# Calculated values of maximum atomic spin moment, defect formation energy and maximum gap near the Fermi level across point defects in crystals that contain nitrogen

Below we give the maximum atomic spin moment, defect formation energy and maximum gap near the Fermi level for 8 point defects in crystals that contain nitrogen, as calculated with PBE in VASP 6.6.1.

| crystal | crystal structure | defect | max. spin moment of an atom (μB) | defect formation energy (eV) | max. gap near the Fermi level (eV) |
|---|---|---|---|---|---|
| LiSiNO | Pca2_1 | Li-on-Si antisite, cell of 32 atoms | 0.53 | 8.427 | 4.73 |
| AlN | P6_3/mmc | N interstitial, cell of 49 atoms | 0.25 | 7.389 | 2.40 |
| Zn2GeSnN4 | Pc | Zn vacancy (site 2 of 2), cell of 31 atoms | 0.28 | 4.802 | 0.71 |
| BN | wurtzite | N vacancy, cell of 47 atoms | 0.36 | 7.726 | 3.56 |
| ZnSiN2 | R3m | N vacancy (next to 1 Si), cell of 27 atoms | 0.14 | 1.574 | 1.00 |
| Mg2SiGeN4 | Pc | Ge-on-N antisite (site 2 of 4), cell of 32 atoms | 0.31 | 5.733 | 1.63 |
| H4NF | P6_3mc | F vacancy, cell of 35 atoms | 0.04 | 5.968 | 4.91 |
| Al3Ga2InN6 | Cm | Al vacancy (site 2 of 3), cell of 23 atoms | 0.48 | 8.776 | 0.94 |

A higher defect formation energy mostly goes with a larger maximum atomic spin moment in this set. The trend does not hold for the N interstitial in AlN and the Ge-on-N antisite in Mg2SiGeN4. Although the defect formation energy of the N interstitial in AlN is higher (7.389 eV against 5.733 eV), its maximum atomic spin moment is smaller (0.25 μB against 0.31 μB). We find a further counterexample in the F vacancy in H4NF and the Zn vacancy in Zn2GeSnN4. With 5.968 eV, the F vacancy in H4NF has the higher defect formation energy, while the Zn vacancy in Zn2GeSnN4 reaches 4.802 eV. The maximum atomic spin moment of the F vacancy in H4NF, however, is smaller, at 0.04 μB compared with 0.28 μB for the Zn vacancy in Zn2GeSnN4. Of all entries, the Al vacancy in Al3Ga2InN6 shows the highest defect formation energy, at 8.776 eV, while the N vacancy in ZnSiN2 shows the lowest defect formation energy, at 1.574 eV. Defect energies refer to neutral defects, with atoms exchanged with the pure elements.